For 10 crystals of space group P-62m, I calculated the density, longitudinal speed of sound and elastic constant C44 with SevenNet-0 in SevenNet. The results are in the table below.

| crystal | density (g/cm³) | longitudinal speed of sound (km/s) | C44 (GPa) |
|---|---|---|---|
| LiCuSi | 3.94 | 5.4 | 35 |
| Zn2SnF6 | 4.60 | 4.5 | 19 |
| ThK2F6 | 4.73 | 3.7 | 13 |
| ThRb2F6 | 5.27 | 3.5 | 13 |
| ThNa2F6 | 5.31 | 3.8 | 22 |
| ThCs2F6 | 5.63 | 3.3 | 10 |
| Lu3Sc5Te | 6.26 | 3.5 | 11 |
| Zr3Ga2Cu4 | 7.60 | 4.8 | 57 |
| YCdPd | 7.70 | 3.5 | 18 |
| Hf5Cd | 12.58 | 2.9 | 12 |

Of the crystals in the table, Zr3Ga2Cu4 has the highest elastic constant C44, at 57 GPa, and ThCs2F6 has the lowest elastic constant C44, at 10 GPa. The elastic constant C44 and the longitudinal speed of sound tend to rise together: crystals with a higher elastic constant C44 mostly show a higher longitudinal speed of sound. An exception can be seen in YCdPd, whose elastic constant C44 (18 GPa) is higher than that of ThK2F6 (13 GPa), while its longitudinal speed of sound (3.5 km/s) is lower than that of ThK2F6 (3.7 km/s).